Here we have 9 crystals of space group Pm that contain selenium, and the table gives their band gaps as we calculate them with LDA in GPAW with local orbitals. The structures we start from come out of an earlier relaxation with rev-vdW-DF2, not with the method used here. We don't compute the mean atomic mass. It follows directly from the chemical formula.

| crystal | mean atomic mass (u) | band gap (eV) |
|---|---|---|
| WMoSeS3 | 75.8 | 0.9 |
| W4Te3Se5 | 126.1 | 0.8 |
| Ge4Se3S | 69.9 | 0.7 |
| Mo4Te3Se5 | 96.8 | 0.7 |
| Ge8Se7S | 72.9 | 0.7 |
| Ge4TeSeS2 | 70.2 | 0.6 |
| Ge4TeSe3 | 81.9 | 0.5 |
| Ge2Sn2TeSe3 | 93.4 | 0.3 |
| Cd4Te2SeS | 102.0 | 0.0 |

If we plot band gap against mean atomic mass for these crystals, we get no clear pattern.